In this experiment 16 point defects in crystals that contain gallium were calculated with PBE in GPAW 26.7.0, and their change in volume per atom and distance to the site's neighbours are set out below.

```
crystal,crystal structure,defect,change in volume (%),mean distance to neighbours (Å)
Hf5Ga3,P6_3/mcm,10% Nb,-1.51,3.2296
Na2Ga2Se3,C2/m,"Br-doped, cell of 28 atoms",2.37,2.7955
GaAgSe2,I-42d,12.5% Cd,1.73,2.7080
GaInAs2,P-4m2,"Sn-doped, cell of 32 atoms",2.15,2.6992
AlGa5As6,Cm,20% Sn,6.50,2.6961
Al2Ga2BiAs3,Pm,25% Cd,1.88,2.6593
GaIn3As4,R3m,"Cd-doped, cell of 32 atoms",-0.27,2.6344
AlGaBiSb,P3m1,"25% Si, +0.75% biaxial strain in the (0001) plane",-2.21,2.5014
AlGaIn2As4,Pmm2,"Zn-doped, cell of 32 atoms",-0.14,2.4938
Ga3InAs4,P-43m,12.5% Si,-0.73,2.4715
Ga3BiAs2,Cm,12.5% Ge,-0.05,2.4696
Ga3AlAs4,Amm2,25% Si,-0.51,2.4660
Ga2Se2S,P1,8.33% As,-0.76,2.4616
AlGa7As5P3,Pm,14.3% Si,0.05,2.4300
Ga2Se3,Cc,8.33% Si,0.93,2.3782
Ga2CS,P3m1,"Si-doped, +2% biaxial strain in the (0001) plane, cell of 36 atoms",0.12,1.9518
```

Of the crystals in the table, AlGa5As6 with 20% Sn has the largest change in volume per atom, at 6.50 %, and AlGaBiSb with 25% Si the smallest, at −2.21 %. No clear relation between the distance to the site's neighbours and the change in volume per atom appears in this table. GaAgSe2 with 12.5% Cd and AlGa5As6 with 20% Sn have almost the same distance to the site's neighbours (2.7080 Å and 2.6961 Å) but a clearly different change in volume per atom (1.73 % and 6.50 %).